## Crystals that contain cadmium: shear modulus and mean nearest-neighbour distance

These 20 crystals that contain cadmium are listed with their shear modulus and mean nearest-neighbour distance, which we calculated with SevenNet-l3i5 in SevenNet. No calculation is needed for the mean atomic mass, since the formula fixes it.

\begin{tabular}{lrrrr}
\hline
crystal & structure & mean atomic mass (u) & shear modulus (GPa) & mean nearest-neighbour distance (Å) \\
\hline
Cd5HgSe3S3 & P3m1 & 91 & 14.4 & 2.606 \\
InCdAg2 & Pmm2 & 111 & 7.0 & 2.966 \\
ZnCdO2 & Pmc2\_1 & 52 & 26.7 & 2.059 \\
MgZnCdS3 & Cmc2\_1 & 50 & 19.7 & 2.431 \\
CdSnAs2 & P-4m2 & 95 & 16.4 & 2.678 \\
Cd4PbS5 & C2/m & 82 & 26.5 & 2.743 \\
VAlCd4O8 & P2/m & 47 & 41.1 & 2.022 \\
Mg2Zn2Cd2S5O & Cm & 48 & 20.1 & 2.317 \\
AlCdSbSe & R3m & 85 & 15.7 & 2.586 \\
Mg2Zn5CdO8 & Pm & 38 & 36.3 & 2.010 \\
MgZn2Cd3O6 & Cm & 49 & 26.9 & 2.072 \\
AlInCdO4 & R3m & 45 & 39.4 & 2.018 \\
Mg5Zn3Cd2Te10 & Pm & 91 & 13.7 & 2.758 \\
CdPtPb & P-42m & 172 & 13.8 & 2.883 \\
CdSiSb2 & I-42d & 96 & 12.9 & 2.678 \\
CdCoO3 & C2/c & 44 & 16.6 & 1.909 \\
Be2Cd3Te5 & R3m & 99 & 14.5 & 2.656 \\
CaCdF4 & Cmmm & 38 & 21.8 & 2.258 \\
Cd3BN3 & P4/mmm & 56 & 24.6 & 1.917 \\
MgZn7Cd2Te10 & Pm & 99 & 16.7 & 2.705 \\
\hline
\end{tabular}

Looking at shear modulus, the range runs from 7.0 GPa for InCdAg2 up to 41.1 GPa for VAlCd4O8. Mean atomic mass and shear modulus roughly move against each other: where the mean atomic mass is higher, the shear modulus is mostly lower. Compare ZnCdO2 and CdCoO3. The mean atomic mass of ZnCdO2 is higher (52 u against 44 u), but its shear modulus is higher (26.7 GPa against 16.6 GPa).

Keep in mind that these calculations say nothing about whether each crystal can be made. Some are known only on paper.